### Calculated density and minimum optical phonon frequency for crystals that contain zirconium

The density and minimum optical phonon frequency of 7 crystals that contain zirconium follow. They were calculated with VASP 6.6.1, using rVV10.

<table>
<tr><th>crystal</th><th>structure</th><th>density (g/cm³)</th><th>min. optical phonon at Γ (cm⁻¹)</th></tr>
<tr><td>ZrTe2</td><td>CdI2 type</td><td>6.077</td><td>96</td></tr>
<tr><td>ZrGeN2</td><td>R-3m</td><td>5.922</td><td>-154</td></tr>
<tr><td>ZrSe2</td><td>P6_3/mmc</td><td>5.272</td><td>19</td></tr>
<tr><td>ZrSeS</td><td>P3m1</td><td>4.550</td><td>107</td></tr>
<tr><td>Zr3SeS5</td><td>R3</td><td>4.002</td><td>60</td></tr>
<tr><td>ZrS3</td><td>P2_1/m</td><td>3.636</td><td>77</td></tr>
<tr><td>ZrTiS4</td><td>P-3m1</td><td>3.471</td><td>-68</td></tr>
</table>

Sorting by minimum optical phonon frequency gives no clear order in the density. Split the table. The 4 crystals that contain sulfur average 3.915 g/cm³ in density. The others average 5.757 g/cm³.

In this table a negative frequency stands for an imaginary one. An imaginary frequency means the structure is not stable in this form.